Crystals that contain vanadium and their computed density of states near the Fermi level, degree of spin polarisation near the Fermi level and maximum atomic spin moment

For 8 crystals that contain vanadium, the following table gives the density of states near the Fermi level, degree of spin polarisation near the Fermi level and maximum atomic spin moment. These values come from calculations with PBEsol, carried out in GPAW.

```
crystal            DOS within 0.2 eV of the Fermi level (states/eV per atom)  degree of spin polarisation (%)  max. spin moment of an atom (μB)
Zr2Ti2VN5 (Imm2)                                                        0.51                                8                             0.421
ZrVTe8 (P422)                                                           0.38                               17                             0.602
La2VFeS6 (Fm-3m)                                                        0.88                               17                             1.998
VFe2N3 (P3m1)                                                           0.72                               22                             0.449
Nb4VN5 (I4/m)                                                           0.53                               29                             1.190
HfVCu2O4 (P4/mmm)                                                       0.35                               36                             2.014
TiVBe4 (F-43m)                                                          0.76                               46                             1.325
HfVS4 (Cmmm)                                                            0.60                               84                             0.980
```

No clear trend emerges when the degree of spin polarisation near the Fermi level is set against the density of states near the Fermi level for the crystals listed here. The two ends of the table in density of states near the Fermi level are La2VFeS6, with 0.88 states/eV per atom, and HfVCu2O4, with 0.35 states/eV per atom, the former having the highest density of states near the Fermi level and the latter the lowest density of states near the Fermi level.